**Calculated values for crystals of space group P3m1: band gaps**

Collected below are the band gaps of 8 crystals of space group P3m1, obtained from PBEsol calculations carried out with SIESTA. For the structures themselves, a prior relaxation with PBE+D3(BJ) was used. The mean atomic mass is not a calculated result. It follows directly from the chemical formula.

| crystal | mean atomic mass (u) | band gap (eV) |
|---|---|---|
| Ga4SeS3 | 56.76 | 1.4 |
| NbSnTe4 | 120.34 | 0.0 |
| Ge4SeS7 | 49.49 | 0.0 |
| Al4PN3 | 22.62 | 0.0 |
| In4SeS3 | 79.30 | 0.6 |
| Al4SeS3 | 35.38 | 1.2 |
| TiSnTe4 | 112.83 | 0.0 |
| Zr4SeS7 | 55.69 | 0.3 |

No clear relation between band gap and mean atomic mass emerges from this table. Along Al4SeS3 1.2 eV, Ga4SeS3 1.4 eV, In4SeS3 0.6 eV, where only one element changes as one goes down its group, the band gap follows no single direction. A mean band gap of 0.7 eV holds for the 5 crystals that contain sulfur, and one of 0.0 eV for all other entries. As a rule, PBEsol gives band gaps that are smaller than those found by measurement.